## Calculated formation energy, maximum atomic spin moment and volume per atom of crystals that contain nickel

This brief covers 7 crystals that contain nickel. Their formation energy, maximum atomic spin moment and volume per atom, as listed in the table, were calculated with PBE+U in VASP 6.6.1.

| crystal | structure | formation energy (eV/atom) | max. spin moment of an atom (μB) | volume per atom (Å³) |
|---|---|---|---|---|
| Gd11Ni4Ag9 | Cmmm | -0.305 | 7.08 | 22.89 |
| EuCoNiBi2 | P4/nmm | -0.166 | 6.73 | 22.54 |
| Cs2CoNiF6 | R3m | -2.630 | 2.78 | 16.62 |
| CsNi2F7 | Cmmm | -2.071 | 2.25 | 15.74 |
| Ba4Ni3F14 | P-62m | -3.385 | 1.84 | 15.68 |
| Rb3ZnNi2F9 | P4/mmm | -2.690 | 1.85 | 14.31 |
| Na3NiAg2O4 | Pmn2_1 | -0.984 | 2.04 | 14.15 |

Of all entries, the maximum atomic spin moment is largest for Gd11Ni4Ag9, at 7.08 μB, and smallest for Ba4Ni3F14, at 1.84 μB. Crystals with a larger maximum atomic spin moment tend to have a larger volume per atom as well. Na3NiAg2O4 and Ba4Ni3F14 run against this tendency. The maximum atomic spin moment of Na3NiAg2O4 is larger (2.04 μB against 1.84 μB), yet its volume per atom is smaller (14.15 Å³ against 15.68 Å³). For the 4 crystals that contain fluorine, the maximum atomic spin moment averages 2.18 μB. The remaining crystals average 5.28 μB.